Results for crystals of space group P-43m that contain chlorine: effective electron mass and lattice parameter a

Listed below are 6 crystals of space group P-43m that contain chlorine together with their effective electron mass and lattice parameter a, as obtained from calculations with GFN1-xTB in tblite.

| crystal | electron mass (mₑ) | a (Å) |
|---|---|---|
| Ag4Br3Cl | 0.737 | 6.259 |
| Ag4BrCl3 | 0.864 | 6.120 |
| Ag3AuCl4 | 0.795 | 6.054 |
| NaAg3Cl4 | 1.105 | 5.988 |
| LiAg3Cl4 | 1.061 | 5.819 |
| Cu3AgCl4 | 0.547 | 5.626 |

Within this set, the lattice parameter a shows no evident dependence on the effective electron mass. Of all crystals listed, Ag4Br3Cl shows the largest lattice parameter a (6.259 Å). At the other end of the range stands Cu3AgCl4, with 5.626 Å.